Here you find calculated density of states near the Fermi level and work function for 16 films that contain barium. The method is LDA, and the program is SIESTA 5.4.2. Before these calculations, the structures were relaxed with a different method, PBEsol.

| crystal | crystal structure | film | DOS within 0.2 eV of the Fermi level (states/eV per atom) | work function (eV) |
|---|---|---|---|---|
| BaSrVO4(001) | – | 13 Å, Ba at the surface | 0.324 | 0.8 |
| Ba2Ca5(100) | C2/m | 13.1 Å | 1.279 | 1.4 |
| BaSrCa8(110) | P4/m | 12.4 Å | 1.119 | 1.6 |
| Rb4K11Ba6Sb9(100) | – | 9 Å, Rb at the surface | 0.242 | 1.8 |
| BaZnGaPt(11-20) | R3m | 4.4 Å | 0.686 | 2.3 |
| Ba2CoAg2Se2O2(100) | I4/mmm | 4.0 Å | 0.539 | 2.7 |
| BaSrAlGa3(11-20) | P3m1 | 6.6 Å | 0.688 | 3.0 |
| BaTl2(10-10) | P6_3/mmc | 4.5 Å | 1.242 | 3.0 |
| BaCoNiAs2(100) | I-4m2 | 5.9 Å | 0.618 | 3.1 |
| BaSrCuO3(010) | Imm2 | 6.0 Å | 0.363 | 3.1 |
| Ba2SrSi6(010) | C2/m | 6.0 Å | 0.554 | 3.3 |
| BaCuAgGe2(100) | – | 9 Å, Cu at the surface | 0.444 | 3.4 |
| BaGa4Sn(11-20) | P3m1 | 4.8 Å | 0.338 | 3.6 |
| BaPd2As2(100) | I4/mmm | 6.7 Å | 0.541 | 3.7 |
| BaCr2As2(101) | I4/mmm | 7.6 Å | 0.762 | 4.1 |
| BaNi2AsP(100) | I4mm | 4.0 Å | 0.492 | 4.6 |

Ba2Ca5(100) has the highest density of states near the Fermi level in the table, with 1.279 states/eV per atom. Rb4K11Ba6Sb9(100) has the lowest density of states near the Fermi level, with 0.242 states/eV per atom. In this table, density of states near the Fermi level and work function show no clear relation.